Results for crystals of three elements: volume per atom and elastic constant C13

The table lists 12 crystals of three elements with their volume per atom and elastic constant C13. We calculated these values with PET-OMAD-S, using UPET.

| crystal | volume per atom (Å³) | C13 (GPa) |
|---|---|---|
| Y5AuTe4 (I4/m) | 27.48 | 17 |
| LiNbS2 (P6_3/mmc) | 15.38 | 35 |
| Al3SbP2 (P3m1) | 23.03 | 39 |
| Mg5Se2S3 (I-4m2) | 23.92 | 46 |
| SrRu2P2 (I4/mmm) | 17.70 | 49 |
| Si6SnC (R3m) | 18.60 | 52 |
| SrAg2Ge2 (I4/mmm) | 20.82 | 55 |
| Sc2ZnGa (P4/mmm) | 18.01 | 66 |
| InAg6Si (P4/mmm) | 16.91 | 96 |
| GaCuO2 (P6_3/mmc) | 10.91 | 102 |
| TiRu6Mo (P4/mmm) | 13.79 | 219 |
| TaW2C (R-3m) | 13.87 | 228 |

The volume per atom spans from 10.91 Å³ for GaCuO2 to 27.48 Å³ for Y5AuTe4. We observe an inverse trend between the volume per atom and the elastic constant C13. Exceptions may occur. SrAg2Ge2 and LiNbS2 form an exception. SrAg2Ge2 leads in volume per atom, with 20.82 Å³ against 15.38 Å³. Its elastic constant C13 is higher nonetheless, with 55 GPa against 35 GPa.